**Calculated formation energies for crystals that contain bismuth**

We calculated formation energies for 9 crystals that contain bismuth with PBEsol in SIESTA, and the results are collected in the table below. The mean atomic mass column is worked out from the formula and is not an output of the calculations.

```json
[
  {"crystal": "Ba2ZnBiP (Ima2)", "mean atomic mass (u)": 116.0, "formation energy (eV/atom)": -0.8348},
  {"crystal": "CaLaBi (I4/mmm)", "mean atomic mass (u)": 129.3, "formation energy (eV/atom)": -0.7870},
  {"crystal": "Ca3In2Bi4 (Pnnm)", "mean atomic mass (u)": 131.8, "formation energy (eV/atom)": -0.5697},
  {"crystal": "AlBiAsP (Cc)", "mean atomic mass (u)": 85.5, "formation energy (eV/atom)": -0.0909},
  {"crystal": "Ni3Sn2Bi2 (Cm)", "mean atomic mass (u)": 118.8, "formation energy (eV/atom)": -0.0314},
  {"crystal": "InAu3Bi (P2/m)", "mean atomic mass (u)": 182.9, "formation energy (eV/atom)": 0.0037},
  {"crystal": "BiTe3 (R3m)", "mean atomic mass (u)": 147.9, "formation energy (eV/atom)": 0.0338},
  {"crystal": "Pt8Bi2Te (P4/mmm)", "mean atomic mass (u)": 191.5, "formation energy (eV/atom)": 0.0588},
  {"crystal": "Tl5AuBi6 (I4/mmm)", "mean atomic mass (u)": 206.1, "formation energy (eV/atom)": 0.1030}
]
```

Sorting by mean atomic mass mostly sorts by formation energy as well: crystals with a higher mean atomic mass generally show a higher formation energy. Compare CaLaBi with AlBiAsP: CaLaBi has the higher mean atomic mass, 129.3 u against 85.5 u, and still its formation energy is lower, -0.7870 eV/atom against -0.0909 eV/atom.